Calculated maximum atomic spin moment and distance to the site's neighbours of point defects in crystals that contain oxygen

Calculated values of maximum atomic spin moment and distance to the site's neighbours are reported here for 16 point defects in crystals that contain oxygen. All calculations used r2SCAN as implemented in the unnamed plane-wave code.

| crystal | crystal structure | defect | max. spin moment of an atom (μB) | mean distance to neighbours (Å) |
|---|---|---|---|---|
| ScGaCu2O4 | P-3m1 | Hg-doped, cell of 32 atoms | 0.093 | 2.2825 |
| Sr4SnO6 | R-3c | Bi-doped, cell of 44 atoms | 0.145 | 2.2484 |
| YAlO3 | Pnma | Cd-doped, cell of 40 atoms | 0.182 | 2.1408 |
| CaSiO3 | cubic perovskite | Bi-doped, cell of 40 atoms | 0.212 | 2.0414 |
| CaTiGeO5 | C2/c | Bi-doped, cell of 32 atoms | 0.282 | 2.0895 |
| SrWO4 | I4_1/a | P-doped, cell of 24 atoms | 0.326 | 2.2539 |
| Ta2O5 | Cmmm | Y-doped, cell of 28 atoms | 0.327 | 2.2274 |
| ZrSiO4 | I4_1/amd | As-doped, cell of 48 atoms | 0.333 | 2.1315 |
| Mg2ZrO4 | I-42d | 12.5% N | 0.638 | 2.0547 |
| ZnCdO2 | P3m1 | Cu-doped, cell of 36 atoms | 0.647 | 2.0130 |
| CaV2O5 | Pmmn | N-doped, cell of 32 atoms | 0.779 | 1.5938 |
| V2O3 | R-3c | Sn-doped, cell of 40 atoms | 1.726 | 2.0653 |
| GeO2 | P4_12_12 | Ni-doped, cell of 24 atoms | 2.096 | 1.7857 |
| SnO2 | Pbcn | 25% Mn | 2.647 | 1.9204 |
| InGaZnO4 | R3m | Cr-doped, cell of 28 atoms | 2.653 | 2.0456 |
| VO2 | Pnma | Fe-doped, cell of 24 atoms | 3.928 | 1.9837 |

Fe-doped VO2 has the largest maximum atomic spin moment, at 3.928 μB. Hg-doped ScGaCu2O4 has the smallest, at 0.093 μB. The data show a tendency for distance to the site's neighbours to decrease as maximum atomic spin moment increases: entries with a larger maximum atomic spin moment mostly have a smaller distance to the site's neighbours. The tendency does not hold for As-doped ZrSiO4 compared with Bi-doped CaSiO3. With maximum atomic spin moment values of 0.333 μB and 0.212 μB, their distances to the site's neighbours are 2.1315 Å and 2.0414 Å, so the distance to the site's neighbours of As-doped ZrSiO4 is larger. Mean maximum atomic spin moment: 2.144 μB for the 3 crystals that contain vanadium, 0.814 μB for the remaining ones.